Computed change in volume per atom, substitution energy and density of states near the Fermi level of point defects in crystals that contain molybdenum

For 7 point defects in crystals that contain molybdenum, we calculated the change in volume per atom, substitution energy and density of states near the Fermi level with r2SCAN+SOC in the unnamed code, and the results are collected below.

```json
[
  {"crystal": "Mo3Sn", "crystal structure": "Pm-3n", "defect": "Ga-doped, cell of 32 atoms", "change in volume (%)": -1.08, "substitution energy (eV)": -0.96, "DOS within 0.4 eV of the Fermi level (states/eV per atom)": 0.54},
  {"crystal": "PtMo3", "crystal structure": "Pm-3n", "defect": "Cu-doped, cell of 32 atoms", "change in volume (%)": -0.68, "substitution energy (eV)": 0.88, "DOS within 0.4 eV of the Fermi level (states/eV per atom)": 0.91},
  {"crystal": "MoN", "crystal structure": "P6_3mc", "defect": "La-doped, cell of 32 atoms", "change in volume (%)": 4.59, "substitution energy (eV)": 2.00, "DOS within 0.4 eV of the Fermi level (states/eV per atom)": 0.41},
  {"crystal": "VMoB4", "crystal structure": "Pmmm", "defect": "Nb-doped, cell of 24 atoms", "change in volume (%)": 2.24, "substitution energy (eV)": 0.14, "DOS within 0.4 eV of the Fermi level (states/eV per atom)": 0.43},
  {"crystal": "GaMo2C", "crystal structure": "P6_3/mmc", "defect": "Nb-doped, cell of 32 atoms", "change in volume (%)": 0.52, "substitution energy (eV)": -1.00, "DOS within 0.4 eV of the Fermi level (states/eV per atom)": 0.55},
  {"crystal": "MoSi2", "crystal structure": "I4/mmm", "defect": "Al-doped, cell of 27 atoms", "change in volume (%)": 0.58, "substitution energy (eV)": 0.14, "DOS within 0.4 eV of the Fermi level (states/eV per atom)": 0.20},
  {"crystal": "InMo6As", "crystal structure": "Pm-3", "defect": "Ga-doped, cell of 32 atoms", "change in volume (%)": -1.16, "substitution energy (eV)": -1.46, "DOS within 0.4 eV of the Fermi level (states/eV per atom)": 0.50}
]
```

Of all the entries, La-doped MoN comes out with the largest change in volume per atom (4.59 %) and Ga-doped InMo6As with the smallest change in volume per atom (−1.16 %). Crystals with a larger change in volume per atom mostly show a higher substitution energy as well, with some exceptions. Comparing Nb-doped VMoB4 and Cu-doped PtMo3 shows an exception. The change in volume per atom is larger for Nb-doped VMoB4 (2.24 %) than for Cu-doped PtMo3 (−0.68 %). The substitution energy, however, is lower for Nb-doped VMoB4 (0.14 eV) than for Cu-doped PtMo3 (0.88 eV).